Current results on mean nearest-neighbour distance, density of states near the Fermi level, degree of spin polarisation near the Fermi level and density for crystals that contain iron

Below are the mean nearest-neighbour distance, density of states near the Fermi level, degree of spin polarisation near the Fermi level and density for 11 crystals that contain iron. I obtained every value from r2SCAN+rVV10 calculations run in the unnamed plane-wave code.

| crystal | mean nearest-neighbour distance (Å) | DOS within 0.2 eV of the Fermi level (states/eV per atom) | degree of spin polarisation (%) | density (g/cm³) |
|---|---|---|---|---|
| ThFe2 (cubic Laves) | 2.78 | 1.13 | 31.6 | 11.10 |
| Fe2NiPt5 (I4/mmm) | 2.70 | 0.64 | 38.6 | 16.96 |
| FeIr3 (Cu3Au type) | 2.69 | 0.83 | 25.2 | 19.16 |
| MnFe3Pd2Pt2 (Pmmm) | 2.66 | 0.61 | 44.3 | 12.25 |
| FeBr2 (CdI2 type) | 2.60 | 0.82 | 100.0 | 4.85 |
| Fe4Co3Pd (Im-3m) | 2.50 | 0.69 | 60.7 | 8.74 |
| FeCo3 (Cu3Au type) | 2.49 | 0.57 | 57.0 | 8.82 |
| Mn2Fe2Ni5Pt (P4mm) | 2.49 | 0.74 | 60.9 | 9.86 |
| FeNi (CsCl type) | 2.45 | 1.33 | 78.1 | 8.36 |
| SrLaFe2O5 (P4/mmm) | 2.12 | 0.24 | 63.2 | 6.00 |
| TiFePb2O6 (P4/mmm) | 2.08 | 0.09 | 55.7 | 8.68 |

- On the whole, a lower degree of spin polarisation near the Fermi level is mostly found in the crystals whose density is higher.
- The trend fails for Mn2Fe2Ni5Pt and TiFePb2O6. Mn2Fe2Ni5Pt leads in density, 9.86 g/cm³ to 8.68 g/cm³, and yet its degree of spin polarisation near the Fermi level of 60.9 % is higher than the 55.7 % of TiFePb2O6.
- I find the highest degree of spin polarisation near the Fermi level for FeBr2, at 100.0 %, and the lowest degree of spin polarisation near the Fermi level for FeIr3, at 25.2 %.